**Computed maximum gap near the Fermi level and maximum atomic spin moment for point defects in crystals that contain silicon**

The table below gives the maximum gap near the Fermi level and maximum atomic spin moment of 9 point defects in crystals that contain silicon. All values were obtained from PBEsol+D3 calculations carried out in SIESTA 5.4.2. The crystal structures used in these calculations had previously been relaxed with r2SCAN.

```
crystal,crystal structure,defect,max. gap near the Fermi level (eV),max. spin moment of an atom (μB)
Al2SiO5,P-1,"Cd-doped, cell of 32 atoms",4.6,0.220
Li2SiO3,Cmc2_1,"Li-on-Si antisite, cell of 48 atoms",4.1,1.063
MgSiP2O8,Amm2,"P vacancy (site 2 of 2), cell of 23 atoms",3.2,0.785
Mg4Si2GeSnN8,P1,"Ga-doped, cell of 32 atoms",2.6,0.225
MgSiO3,C2/c,"Sb-doped, cell of 60 atoms",2.5,0.297
Si3Ge3N8,Pm,"Ge vacancy (site 2 of 3), cell of 27 atoms",2.4,0.906
SiC,P6_3mc,2.78% Ag,1.2,0.274
Sr2SiCN4,C2/m,"B-doped, cell of 32 atoms",1.1,0.363
CdAg2SiS4,Pmn2_1,"Sb-doped, cell of 32 atoms",0.8,0.227
```

Values of the maximum gap near the Fermi level range from 0.8 eV for Sb-doped CdAg2SiS4 to 4.6 eV for Cd-doped Al2SiO5. The maximum atomic spin moment gives no useful indication of the maximum gap near the Fermi level for the crystals listed here. The 4 crystals that contain oxygen have a mean maximum gap near the Fermi level of 3.6 eV, compared with 1.6 eV for the remainder.